## Computed band gap and effective hole mass of selected crystals of three elements

This table holds calculated band gap and effective hole mass for 10 crystals of three elements. The calculations were done in VASP at the rSCAN level. The crystal structures had been relaxed with PBEsol before these calculations.

```
crystal          band gap (eV)  hole mass (mₑ)
AgAuS (Cmcm)               0.5            0.14
Al3Ga4As7 (R3m)            1.3            0.17
Zn2TeSe (P3m1)             1.0            0.28
Cd2SeS (R3m)               1.2            0.28
ZnGeN2 (R-3m)              1.2            0.63
SnTeO4 (Cmmm)              0.8            0.63
Hf3Ge3N8 (P-6)             2.1            1.36
NaCrO2 (C2/m)              2.6            2.45
CaCO3 (R-3c)               5.7            2.62
LiBiO3 (R-3)               1.6            2.89
```

No crystal in the table exceeds the effective hole mass of LiBiO3, which is 2.89 mₑ, and none falls below that of AgAuS, which is 0.14 mₑ. There is a tendency for the band gap to be larger when the effective hole mass is larger. One exception is SnTeO4. Its effective hole mass is larger than that of Al3Ga4As7 (0.63 mₑ against 0.17 mₑ), and still its band gap, at 0.8 eV, is smaller than that of Al3Ga4As7, at 1.3 eV. LiBiO3 and NaCrO2 form a further exception. Of the two, LiBiO3 has the larger effective hole mass, 2.89 mₑ versus 2.45 mₑ for NaCrO2. Its band gap, however, is smaller: 1.6 eV for LiBiO3 and 2.6 eV for NaCrO2. The mean effective hole mass is 2.15 mₑ for the 4 crystals that contain oxygen and 0.48 mₑ for all others.